## Computed band gaps of crystals that contain silver

Here you will find calculated values of the band gaps for 12 crystals that contain silver. The calculations were done with HSE06@PBE in GPAW. The crystal structures had been relaxed with PBEsol before these calculations were made. Please keep in mind that the mean atomic mass follows from the formula alone and did not come out of the calculations.

```json
[
  {"crystal": "Ag3PS4", "structure": "Pmn2_1", "mean atomic mass (u)": 60.35, "band gap (eV)": 2.244},
  {"crystal": "Cs2AgBiI4Br2", "structure": "I4/mmm", "mean atomic mass (u)": 125.01, "band gap (eV)": 1.468},
  {"crystal": "Ag5PS4I2", "structure": "Amm2", "mean atomic mass (u)": 79.36, "band gap (eV)": 2.079},
  {"crystal": "NbAgS3", "structure": "R3", "mean atomic mass (u)": 59.39, "band gap (eV)": 0.831},
  {"crystal": "NaAgO2", "structure": "C2/m", "mean atomic mass (u)": 40.71, "band gap (eV)": 2.300},
  {"crystal": "Ag5Br2Cl3", "structure": "Immm", "mean atomic mass (u)": 80.55, "band gap (eV)": 2.134},
  {"crystal": "Ag2IBr", "structure": "R3m", "mean atomic mass (u)": 105.64, "band gap (eV)": 2.113},
  {"crystal": "RbAgB2F8", "structure": "Amm2", "mean atomic mass (u)": 30.58, "band gap (eV)": 5.888},
  {"crystal": "AlGaAg2Se4", "structure": "I-4", "mean atomic mass (u)": 78.54, "band gap (eV)": 1.725},
  {"crystal": "NbAgSO2", "structure": "Ima2", "mean atomic mass (u)": 52.97, "band gap (eV)": 2.376},
  {"crystal": "NaAgO", "structure": "I4/mmm", "mean atomic mass (u)": 48.95, "band gap (eV)": 2.437},
  {"crystal": "InAg3S2", "structure": "Ibam", "mean atomic mass (u)": 83.76, "band gap (eV)": 0.823}
]
```

There is a tendency, with some exceptions, for the mean atomic mass to be lower in crystals where the band gap is larger. Ag5Br2Cl3 and NbAgS3 go against this tendency. The band gap of Ag5Br2Cl3 (2.134 eV) is larger than that of NbAgS3 (0.831 eV), yet its mean atomic mass (80.55 u) is higher than the mean atomic mass of NbAgS3 (59.39 u). Of all crystals in the table, RbAgB2F8 has the largest band gap (5.888 eV) and InAg3S2 the smallest (0.823 eV).